**Crystals that contain fluorine: volume per atom and band gap**

For 16 crystals that contain fluorine, the volume per atom and band gap were calculated with PBEsol using the unnamed code. The results are collected in the following table.

| crystal | volume per atom (Å³) | band gap (eV) |
|---|---|---|
| PdF2 (rutile) | 13.4 | 0.00 |
| ZrVF6 (Fm-3m) | 17.0 | 2.91 |
| NaF (CsCl type) | 11.2 | 5.84 |
| BaMgPF (P4/nmm) | 21.5 | 1.68 |
| HfVF6 (Fm-3m) | 16.9 | 3.44 |
| MgF (I4/mmm) | 13.8 | 0.00 |
| CaF3 (I4/mmm) | 11.1 | 0.00 |
| BaF2 (Pnma) | 17.5 | 7.06 |
| CuF2 (rutile) | 11.2 | 0.00 |
| MgF2 (rutile) | 11.0 | 6.89 |
| Na2GaTlF6 (Fm-3m) | 17.4 | 3.39 |
| WF2 (rutile) | 12.9 | 0.00 |
| MgF2 (Pa-3) | 10.1 | 6.82 |
| EuMnSbF (P4/nmm) | 18.5 | 0.00 |
| LaF2 (P1) | 19.0 | 0.00 |
| HfMnF6 (Fm-3m) | 17.5 | 4.92 |

The band gap and the volume per atom do not appear to be related in any clear way here.